## Poisson's ratio and transverse speed of sound of crystals that contain selenium

The table lists the Poisson's ratio and transverse speed of sound of 12 crystals that contain selenium, calculated with PET-OMAD-S in UPET. The mean atomic mass follows from the formula alone and does not come from the calculations.

```
crystal	structure	Poisson's ratio	transverse speed of sound (km/s)	mean atomic mass (u)
Mg5TeSe2S2	Cm	0.2330	3.27	47
Zr2Hf2Si4Se3S	I4mm	0.2330	3.22	77
Sn6Te5Se	P2/m	0.2998	1.82	119
Zn5CdTe2Se3S	Cm	0.3151	2.09	80
ZnCdTeSe	R3m	0.3309	1.78	96
Zn2Cd3TeSeS3	P1	0.3393	2.00	77
Zn3Cd3HgSe7	R3m	0.3407	1.81	92
Zn3Cd3Se5S	P3m1	0.3446	1.92	80
PdBiSe	P2_13	0.3470	1.75	131
ZnCd3Se4	Pm	0.3580	1.73	90
ZnCd2HgSe2S2	P3m1	0.3629	1.72	89
ZnCd5SeS5	P3m1	0.3633	1.91	72
```

The 8 crystals that contain cadmium have a mean Poisson's ratio of 0.3443, compared with 0.2782 for the others. A higher Poisson's ratio generally goes with a lower transverse speed of sound, although not in every case. Zn2Cd3TeSeS3 and Sn6Te5Se run against this tendency. Zn2Cd3TeSeS3 has the higher Poisson's ratio of the two (0.3393 against 0.2998), yet its transverse speed of sound is higher (2.00 km/s against 1.82 km/s). Zn3Cd3Se5S and ZnCdTeSe likewise run against the tendency. With 0.3446, Zn3Cd3Se5S has a higher Poisson's ratio than ZnCdTeSe, which has 0.3309. Nevertheless, the transverse speed of sound of Zn3Cd3Se5S is higher: 1.92 km/s versus 1.78 km/s.